**Worked example: effective electron mass, effective hole mass and formation energy of crystals of space group Amm2**

In this exercise we look at 9 crystals of space group Amm2. For each one, the effective electron mass, effective hole mass and formation energy were calculated with PBE, using VASP 6.6.1.

| crystal | electron mass (mₑ) | hole mass (mₑ) | formation energy (eV/atom) |
|---|---|---|---|
| KYHf2O6 | 1.2 | 1.65 | -3.2396 |
| Ca3Ti2SnO9 | 1.4 | 2.55 | -2.7979 |
| HfGeO3 | 0.6 | 0.85 | -2.4311 |
| ZrTiSn2O6 | 0.3 | 0.55 | -2.3681 |
| MgTa2SnO8 | 1.0 | 1.53 | -2.3166 |
| ZrHfSn2Pb4O12 | 0.4 | 0.70 | -1.9613 |
| Al4AsP3 | 0.3 | 0.30 | -0.5890 |
| AlIn3P4 | 0.1 | 0.17 | -0.3144 |
| SiSn3C4 | 0.3 | 0.28 | 0.5979 |

Comparing the columns, crystals with a larger effective hole mass mostly have a lower formation energy. A departure from this is found for Ca3Ti2SnO9 and KYHf2O6. Although the effective hole mass of Ca3Ti2SnO9 is larger (2.55 mₑ versus 1.65 mₑ), its formation energy is higher (-2.7979 eV/atom versus -3.2396 eV/atom).